Calculated volume per atom, minimum direct gap and density for crystals of space group P2/m

For 9 crystals of space group P2/m the table gives volume per atom, minimum direct gap and density. The numbers were calculated with PBE, run in VASP. The mean atomic mass column comes from the formula alone, not from the calculations.

\begin{tabular}{lrrrr}
\hline
crystal & volume per atom (Å³) & mean atomic mass (u) & minimum direct gap (eV) & density (g/cm³) \\
\hline
Al5InN6 & 9.24 & 27.81 & 3.41 & 5.00 \\
Mg4SiSnO8 & 10.31 & 26.57 & 3.38 & 4.28 \\
Zr2HfGeO8 & 12.18 & 46.80 & 2.20 & 6.38 \\
HfTi2GeO8 & 10.95 & 39.57 & 1.66 & 6.00 \\
BaTiF6 & 15.80 & 37.40 & 1.43 & 3.93 \\
MgCdB4C4 & 10.27 & 22.80 & 1.05 & 3.69 \\
ZnGaS2Cl & 21.27 & 46.93 & 1.00 & 3.66 \\
Sc7InN8 & 11.72 & 33.85 & 0.40 & 4.79 \\
Pb4TeSeS2 & 29.82 & 137.44 & 0.35 & 7.65 \\
\hline
\end{tabular}

The minimum direct gap spans from Pb4TeSeS2, at 0.35 eV, to Al5InN6, at 3.41 eV. On the whole, the crystals with a larger minimum direct gap are the ones with a smaller volume per atom. The trend fails for Zr2HfGeO8 and MgCdB4C4. Zr2HfGeO8 leads in minimum direct gap, 2.20 eV to 1.05 eV, and yet its volume per atom of 12.18 Å³ is larger than the 10.27 Å³ of MgCdB4C4. The mean minimum direct gap is 2.41 eV for the 3 crystals that contain oxygen and 1.27 eV for all the others.

Keep in mind that PBE usually overestimates volumes a little. The densities are then a little too low. Calculations of this kind cannot show whether each of these crystals can be made, and some of them exist only on paper.